Calculations with PBEsol in GPAW give the change in volume per atom and distance to the site's neighbours of 11 point defects in crystals that contain antimony, collected in the table below.

```
crystal,crystal structure,defect,change in volume (%),mean distance to neighbours (Å)
Ga3Sb2As,Pm,"Ge-doped, cell of 24 atoms",1.0,2.6647
AlInSbAs,P3m1,"Ge-doped, cell of 36 atoms",0.4,2.6391
In6SbAs2P3,P3m1,"S-doped, cell of 36 atoms",0.3,2.6499
Ga3SbS4,I4/mmm,"Sn-doped, cell of 32 atoms",-0.1,2.7143
TaNbSb2,P1,25% Ti,-0.2,2.7505
Ga3SbAs2,P3m1,"Se-doped, cell of 36 atoms",-0.3,2.5650
Sr2SbF,P4/mmm,12.5% O,-0.3,2.4150
CdSnSb2,I-42d,"25% In, +0.75% biaxial strain in the (001) plane",-0.3,2.8067
Ga2InSb3,P3m1,"Si-doped, cell of 24 atoms",-1.1,2.6182
AlIn2SbAs2,P3m1,25% Cd,-1.2,2.6480
In4SbAs3,P-43m,25% Cd,-1.5,2.6550
```

CdSnSb2 with 25% In tops the list for distance to the site's neighbours with 2.8067 Å, while Sr2SbF with 12.5% O comes last with 2.4150 Å. No clear pattern links distance to the site's neighbours and change in volume per atom among these crystals. Although Ge-doped Ga3Sb2As and In4SbAs3 with 25% Cd share nearly the same distance to the site's neighbours (2.6647 Å and 2.6550 Å), they differ clearly in change in volume per atom, with 1.0 % and −1.5 %.